## Calculated change in volume per atom and distance to the site's neighbours for point defects in crystals that contain tantalum

Using the unnamed code and r2SCAN, I worked out the change in volume per atom and distance to the site's neighbours of 6 point defects in crystals that contain tantalum. The results are gathered in the table.

| crystal | crystal structure | defect | change in volume (%) | mean distance to neighbours (Å) |
|---|---|---|---|---|
| Ta2O5 | Pmmn | 25% Rh | -2.133 | 1.95 |
| TaAgS3 | Cmcm | 16.7% P | -0.806 | 2.51 |
| TaCo3 | Cu3Au type | 12.5% W | -0.465 | 2.52 |
| Ta2Ni3 | P4/nmm | Nb-doped, cell of 40 atoms | 0.050 | 2.59 |
| TaPd3 | I4/mmm | Ag-doped, cell of 36 atoms | 0.377 | 2.80 |
| TaNbP2 | Cm | 16.7% Ge | 1.824 | 2.62 |

I see a general tendency for the change in volume per atom to be larger when the distance to the site's neighbours is larger. It is a tendency, not a law. The tendency does not hold for Ag-doped TaPd3 compared with TaNbP2 with 16.7% Ge. Although the distance to the site's neighbours of Ag-doped TaPd3 is larger (2.80 Å against 2.62 Å), its change in volume per atom, 0.377 %, is smaller than the 1.824 % of TaNbP2 with 16.7% Ge. Nearly equal distances to the site's neighbours need not mean similar changes in volume per atom. Nb-doped Ta2Ni3 has 2.59 Å and 0.050 %, TaNbP2 with 16.7% Ge has 2.62 Å and 1.824 %.